Crystals of space group P6_3/mmc: densities

We calculated densities for 15 crystals of space group P6_3/mmc with PBEsol, using the unnamed plane-wave code, and put the results in the table below. The mean atomic mass is fixed by the formula alone and isn't an output of the calculations.

```
crystal  mean atomic mass (u)  density (g/cm³)
H                        1.01              0.1
Ca                      40.08              1.6
Cs                     132.91              2.0
Sc                      44.96              3.2
Ti3Si                   42.92              4.7
Y                       88.91              4.8
YN                      51.46              5.1
Te                     127.60              6.0
BiTe                   168.29              6.9
Co2Si                   48.65              7.8
Yb                     173.05              8.8
Be2Re                   68.08             11.7
Lu2Tl                  184.77             12.0
Ru3W                   121.76             14.6
YOs2                   156.46             14.8
```

YOs2 has the highest density here, 14.8 g/cm³. At the other end is H, with 0.1 g/cm³. There's a general trend here: the higher the mean atomic mass, the higher the density, more or less. One exception is Cs against Co2Si: Cs has the higher mean atomic mass (132.91 u versus 48.65 u), but its density is lower, 2.0 g/cm³ versus 7.8 g/cm³. The volume per atom is 111.1 Å³ for Cs and 10.3 Å³ for Co2Si. Since density is mean atomic mass divided by volume per atom, the larger volume makes Cs less dense, heavier atoms and all. There's a further exception with Ru3W and BiTe. The mean atomic mass of BiTe (168.29 u) is higher than that of Ru3W (121.76 u), and yet the density of BiTe, 6.9 g/cm³, is lower than that of Ru3W, 14.6 g/cm³. Even though the atoms of BiTe are heavier, it is the less dense of the two, because they take up more room: 40.2 Å³ per atom against 13.9 Å³ for Ru3W.